### Computed values of surface energy and mean nearest-neighbour distance for films that contain aluminium

The table below lists the surface energy and mean nearest-neighbour distance of 14 films that contain aluminium, all of which I calculated with PET-OMat-S in UPET 0.3.1.

| crystal | crystal structure | film | surface energy (J/m²) | mean nearest-neighbour distance (Å) |
|---|---|---|---|---|
| TaAl3(100) | I4/mmm | 7.7 Å | 1.94 | 2.71 |
| AlN(110) | zinc blende | 13.8 Å | 2.30 | 1.87 |
| AlAg(11-20) | R-3m | 8.8 Å | 0.83 | 2.75 |
| TiAl3(100) | I4/mmm | 9.7 Å | 1.61 | 2.74 |
| Al2CoRu(100) | P2_1 | 9.3 Å | 2.47 | 2.43 |
| Al4CuIr(100) | I422 | 12.2 Å | 1.42 | 2.52 |
| Al2Co(001) | I4/mmm | 16.6 Å | 1.30 | 2.51 |
| AlBN2(010) | Cm | 5.3 Å | 1.69 | 1.53 |
| Al6NiRu(11-20) | P-6m2 | 8.4 Å | 1.22 | 2.47 |
| AlAs(110) | zinc blende | 6.1 Å | 0.74 | 2.46 |
| Al3Ni(010) | C2/m | 8.3 Å | 1.11 | 2.55 |
| Zr2AlN(10-10) | P6_3/mmc | 11.2 Å | 1.95 | 2.39 |
| Al3AsPN(11-20) | P3m1 | 3.7 Å | 0.25 | 2.10 |
| AlF3(10-10) | R-3c | 5.7 Å | 0.84 | 1.71 |

As far as this table shows, the surface energy does not follow the mean nearest-neighbour distance in any obvious way. Of all the crystals in the table, Al2CoRu(100) has the highest surface energy (2.47 J/m²) and Al3AsPN(11-20) the lowest (0.25 J/m²). Although the mean nearest-neighbour distance of TaAl3(100) (2.71 Å) hardly differs from that of AlAg(11-20) (2.75 Å), the surface energy is 1.94 J/m² in one case and 0.83 J/m² in the other.